## Computed net spin moment per atom and volume per atom of selected crystals of space group Immm that contain oxygen

Listed here are 11 crystals of space group Immm that contain oxygen together with their net spin moment per atom and volume per atom, each obtained from a PBEsol calculation in VASP 6.6.1.

```
crystal    net moment per atom (μB)  volume per atom (Å³)
Mg2NiO3                        0.00                 9.119
Ti2TaRuO8                      0.06                10.727
Sr3Ni2O5                       0.08                13.378
Ti2TaNbO8                      0.08                11.060
NbVRu2O8                       0.09                10.484
Ru3SiO8                        0.11                 9.716
Ti2NbVO8                       0.17                10.569
TiNbV2O8                       0.25                10.413
HfTiMo2O8                      0.33                11.323
Cr2SnPbO8                      0.33                11.248
Mg3Mn4O7                       1.33                 9.971
```

Among these crystals, Sr3Ni2O5 has the largest volume per atom, at 13.378 Å³, and Mg2NiO3 the smallest, at 9.119 Å³. In this table, the volume per atom and the net spin moment per atom show no clear relation to each other.